Calculated Fermi velocity and density of states near the Fermi level of crystals that contain copper

We calculated the Fermi velocity and density of states near the Fermi level of 11 crystals that contain copper with RPBE, using VASP, and collected the results in the table below. We took structures that had already been relaxed with PBE. The mean atomic mass needs no calculation of this kind, since the formula fixes it.

```
crystal,structure,mean Fermi velocity (×10⁵ m/s),DOS within 0.2 eV of the Fermi level (states/eV per atom),mean atomic mass (u)
InCoCu,P3m1,2.88,0.93,79
CuO,P4_2/mmc,2.98,0.55,40
Cu3Rh,R-3m,4.13,0.71,73
Cu3Ru,R-3m,4.33,0.76,73
CoCu3,R-3m,4.51,0.62,62
NiCu3,R-3m,5.33,0.53,62
InCuTe2,C2/m,5.63,0.66,108
InNiCu,P3m1,5.74,0.51,79
GaCuTe2,R-3m,6.89,0.61,97
InCuPd,P3m1,8.21,0.37,95
InCuAg,P3m1,10.59,0.28,95
```

The Fermi velocity is highest for InCuAg (10.59 ×10⁵ m/s) and lowest for InCoCu (2.88 ×10⁵ m/s). The Fermi velocity and the density of states near the Fermi level mostly move in opposite directions here. A crystal with a higher Fermi velocity usually has a lower density of states near the Fermi level. One exception is InCuTe2 compared with CuO: InCuTe2 has the higher Fermi velocity of the two (5.63 ×10⁵ m/s against 2.98 ×10⁵ m/s), yet its density of states near the Fermi level is higher (0.66 states/eV per atom against 0.55 states/eV per atom). Likewise, GaCuTe2 has a higher Fermi velocity than NiCu3 (6.89 ×10⁵ m/s vs. 5.33 ×10⁵ m/s) but a density of states near the Fermi level that is higher (0.61 states/eV per atom vs. 0.53 states/eV per atom).